Calculated substitution energy and density of states near the Fermi level of point defects in crystals that contain tantalum

The table below lists the substitution energy and density of states near the Fermi level of 9 point defects in crystals that contain tantalum. I calculated all values with PBEsol in Quantum ESPRESSO.

| crystal | crystal structure | defect | substitution energy (eV) | DOS within 0.4 eV of the Fermi level (states/eV per atom) |
|---|---|---|---|---|
| Sr3Hf2TaO9 | P4/mmm | N-doped, cell of 30 atoms | 2.277 | 0.1 |
| Y4TaN5 | I4 | O-doped, cell of 40 atoms | -2.189 | 0.2 |
| TaSi2 | P6_422 | Mo-doped, cell of 27 atoms | 0.121 | 0.3 |
| TaNbC2 | P-6m2 | Bi-doped, cell of 32 atoms | 6.261 | 0.3 |
| TiTa2C3 | P-3m1 | S-doped, cell of 24 atoms | 1.554 | 0.3 |
| Zr3TaAl2C2 | P3m1 | N-doped, cell of 32 atoms | -2.374 | 0.4 |
| TaMoN2 | P-6m2 | Ti-doped, cell of 36 atoms | -1.599 | 0.4 |
| Ta3Ru | P4/mmm | Fe-doped, cell of 32 atoms | 0.875 | 0.6 |
| TaNbRu2 | P4/mmm | W-doped, cell of 32 atoms | 1.185 | 0.9 |

Sorting the table by density of states near the Fermi level does not bring the substitution energy values into any recognizable order. The substitution energy ranges from -2.374 eV for N-doped Zr3TaAl2C2 up to 6.261 eV for Bi-doped TaNbC2.